The 9 elemental crystals in the following table were each treated with PBE+D3(BJ) in VASP, and the table shows the calculated elastic constant C12, mean nearest-neighbour distance and density of states near the Fermi level.

| crystal | structure | C12 (GPa) | mean nearest-neighbour distance (Å) | DOS within 0.2 eV of the Fermi level (states/eV per atom) |
|---|---|---|---|---|
| As | Pm-3m | 30.14 | 2.69 | 0.42 |
| Ge | diamond | 40.73 | 2.48 | 0.02 |
| Cs | fcc | 1.99 | 5.39 | 1.25 |
| Sn | diamond | 29.92 | 2.85 | 0.07 |
| Cd | fcc | 42.70 | 3.11 | 0.38 |
| In | I4/mmm | 34.98 | 3.30 | 0.45 |
| Ba | fcc | 7.78 | 4.41 | 1.67 |
| S | Pm-3m | 68.62 | 2.54 | 0.45 |
| K | fcc | 3.88 | 4.60 | 0.75 |

The highest elastic constant C12 here is that of S, 68.62 GPa, and the lowest is found for Cs, 1.99 GPa. If the crystals are compared in pairs, the one with the higher elastic constant C12 usually has the smaller mean nearest-neighbour distance. The trend does not hold everywhere. Compare Cd and As, with an elastic constant C12 of 42.70 GPa and 30.14 GPa respectively. Although Cd has the higher elastic constant C12, its mean nearest-neighbour distance of 3.11 Å is larger than the 2.69 Å found for As.